**Crystals of space group F-43m: density, mean nearest-neighbour distance and bulk modulus**

For 9 crystals of space group F-43m, the table gives the density, mean nearest-neighbour distance and bulk modulus as calculated with PBEsol in the unnamed code. The formula gives the mean atomic mass, so no calculation enters it.

\begin{tabular}{lrrrr}
\hline
crystal & density (g/cm³) & mean nearest-neighbour distance (Å) & bulk modulus (GPa) & mean atomic mass (u) \\
\hline
MoTeS & 6.51 & 2.505 & 62.2 & 85.2 \\
AlNiCu2 & 7.63 & 2.469 & 169.1 & 53.2 \\
BaSrZrPdO6 & 6.55 & 2.162 & 169.7 & 51.9 \\
TiNi4PbO8 & 6.76 & 1.946 & 173.2 & 44.1 \\
TiAlCuPt & 9.81 & 2.636 & 179.6 & 83.4 \\
TiCu4Pt & 11.02 & 2.500 & 193.4 & 82.9 \\
TiAlIrW & 12.87 & 2.663 & 225.8 & 112.7 \\
AlNiWMo & 10.85 & 2.629 & 226.3 & 91.4 \\
TiNiWMo & 11.25 & 2.646 & 232.2 & 96.6 \\
\hline
\end{tabular}

The mean nearest-neighbour distance ranges from 1.946 Å for TiNi4PbO8 to 2.663 Å for TiAlIrW. In most cases, a larger mean nearest-neighbour distance goes together with a higher mean atomic mass.

The tendency does not hold for TiAlCuPt and MoTeS. With 2.636 Å against 2.505 Å, TiAlCuPt has the larger mean nearest-neighbour distance, yet its mean atomic mass (83.4 u) is lower than that of MoTeS (85.2 u). With 2.636 Å and 2.663 Å, TiAlCuPt and TiAlIrW hardly differ in mean nearest-neighbour distance. Their mean atomic masses, 83.4 u and 112.7 u, differ clearly.

These results say nothing about whether every crystal here can actually be made. Some exist only on paper.